The values below are calculated with HSEsol in VASP and cover the minimum direct gaps of 10 crystals of space group Fm-3m. The structures come from a prior relaxation with r2SCAN. Unlike the other columns, the mean atomic mass comes directly from the formula rather than from the calculations.

| crystal | mean atomic mass (u) | minimum direct gap (eV) |
|---|---|---|
| Na3GaF6 | 25.27 | 7.8 |
| Ca2TiSnO6 | 34.27 | 4.8 |
| La2ScAlO6 | 44.58 | 4.4 |
| Sr2ZrSnO6 | 48.12 | 5.7 |
| Ba2VInO6 | 53.64 | 3.1 |
| Rb2CuSbCl6 | 56.89 | 2.9 |
| Ba2InSbO6 | 60.72 | 2.5 |
| Rb2AgSbCl6 | 61.33 | 3.2 |
| HfTiPb2O6 | 73.68 | 3.5 |
| Cs2SnI6 | 127.33 | 0.9 |

Of all crystals listed, Na3GaF6 shows the largest minimum direct gap, at 7.8 eV, while Cs2SnI6 shows the smallest, at 0.9 eV. The minimum direct gap and the mean atomic mass run in opposite directions, with a larger minimum direct gap generally going with a lower mean atomic mass. The tendency does not hold for HfTiPb2O6 and Rb2CuSbCl6. With a minimum direct gap of 3.5 eV, HfTiPb2O6 exceeds Rb2CuSbCl6 (2.9 eV) in this respect, but its mean atomic mass of 73.68 u is higher than that of Rb2CuSbCl6, which is 56.89 u.